The density and formation energy of crystals of space group I4/mcm that contain oxygen

The table covers 16 crystals of space group I4/mcm that contain oxygen. For each one it lists the density and formation energy, as calculated in Quantum ESPRESSO with PBE.

```
crystal,density (g/cm³),formation energy (eV/atom)
RbBa4Sb3O,4.9,-1.32
KBa4Sb3O,4.8,-1.34
BaPbO3,7.9,-1.63
CaOsO3,7.7,-1.67
SrCu2B2O6,3.9,-1.89
AlBiO3,8.5,-2.01
AlInO3,6.2,-2.06
Ba3GeO5,5.8,-2.47
MgZrO3,4.3,-2.74
Ba3HfO5,6.4,-2.87
Ba3SiO5,5.6,-2.87
Ba3TiO5,5.5,-2.90
LuScO3,6.8,-2.96
CaTiO3,3.9,-3.14
LuAlO3,8.4,-3.25
LaLuO3,8.3,-3.44
```

The formation energy runs from -3.44 eV/atom for LaLuO3 up to -1.32 eV/atom for RbBa4Sb3O. For this set of crystals, formation energy and density appear to be unrelated. Averaged over the 3 crystals that contain lutetium, the formation energy is -3.22 eV/atom, compared with -2.22 eV/atom for the remaining ones.

PBE usually gives volumes slightly larger than measured, and so densities slightly too low.